Crystals that contain selenium and their formation energy, density and volume per atom

For 11 crystals that contain selenium, the table gives the formation energy, density and volume per atom. The calculations used PET-OMat-S as implemented in UPET.

| crystal | structure | formation energy (eV/atom) | density (g/cm³) | volume per atom (Å³) |
|---|---|---|---|---|
| CoCu2SnSe4 | I-42m | -0.24 | 5.547 | 23.2 |
| InAgSe2 | P4/mmm | -0.28 | 6.876 | 23.0 |
| TlFe3Se3 | P6_3/m | -0.30 | 6.617 | 21.8 |
| Mg2Hg6Te6SeS | R3m | -0.35 | 6.503 | 34.0 |
| Sn4SeS3 | Pm-3m | -0.42 | 5.247 | 25.7 |
| MgCu2SnSe4 | I-42m | -0.52 | 4.928 | 24.7 |
| CdPb3Se4 | R-3m | -0.54 | 7.687 | 28.3 |
| Zn2GaCuSe4 | I-42m | -0.59 | 5.211 | 23.1 |
| Zn4TeSe2S | Cm | -0.65 | 4.978 | 24.1 |
| Zn2SeS | Pmn2_1 | -0.75 | 4.589 | 21.9 |
| MgCd3Se2S2 | Cm | -0.80 | 4.458 | 27.2 |

Mg2Hg6Te6SeS has the largest volume per atom, at 34.0 Å³, and TlFe3Se3 the smallest, at 21.8 Å³. No clear relation between the volume per atom and the formation energy is apparent in these data.

The mean volume per atom is 28.6 Å³ over the 3 crystals that contain magnesium and 23.9 Å³ over the remaining ones. Although TlFe3Se3 and Zn2SeS have similar volumes per atom, 21.8 Å³ and 21.9 Å³, their formation energies of -0.30 eV/atom and -0.75 eV/atom are clearly different.